## Band gap and density of crystals that contain phosphorus

For 7 crystals that contain phosphorus, band gap and density were calculated with PBE using ABINIT and are tabulated below.

```
crystal,band gap (eV),density (g/cm³)
Ga2SbAsP2 (Imm2),0.00,4.4
Ga5SbP4 (R3m),0.00,4.4
GaB5P6 (Cm),0.15,3.3
AlB2SbP2 (P3m1),0.41,3.8
Al2GaBP2N2 (Pm),0.85,3.4
Al3Ga2InP6 (P31m),1.55,3.3
Al5GaP6 (P3m1),1.56,2.6
```

Where the density is higher, the band gap is mostly smaller. Al2GaBP2N2 is an exception: its density is higher than that of GaB5P6 (3.4 g/cm³ against 3.3 g/cm³), yet its band gap is larger (0.85 eV against 0.15 eV).